Computed values for crystals that contain gallium: mean nearest-neighbour distance and effective hole mass

Using r2SCAN+D3(BJ)-ATM as implemented in the unnamed plane-wave code, the mean nearest-neighbour distance and effective hole mass were computed for 9 crystals that contain gallium. The table summarizes these values.

```
crystal            mean nearest-neighbour distance (Å)  hole mass (mₑ)
Ga3InAs4 (P-43m)                                2.4783           0.100
GaInTe2 (P6_3mc)                                2.6847           0.203
GaInSe2 (R3m)                                   2.5560           0.263
Ga4Cu2P2Se3S (C2)                               2.3321           0.296
AlGa2As2P (P3m1)                                2.4006           0.206
LuGaO3 (R-3c)                                   1.9960           1.444
Ga4Cu2P2SeS3 (C2)                               2.3109           0.384
Y2AlGa2InN6 (P1)                                1.9862           1.440
GaIn4P5 (R3m)                                   2.4861           0.185
```

- The largest mean nearest-neighbour distance in the table belongs to GaInTe2 (2.6847 Å), while Y2AlGa2InN6 has the smallest (1.9862 Å).
- As a rule, though not without exceptions, the crystals whose mean nearest-neighbour distance is larger are those whose effective hole mass is smaller.
- A case that does not fit is that of GaInTe2 and Ga3InAs4. The mean nearest-neighbour distance is 2.6847 Å for GaInTe2 and 2.4783 Å for Ga3InAs4, and the effective hole mass is 0.203 mₑ and 0.100 mₑ, so the crystal with the larger mean nearest-neighbour distance here has the larger effective hole mass.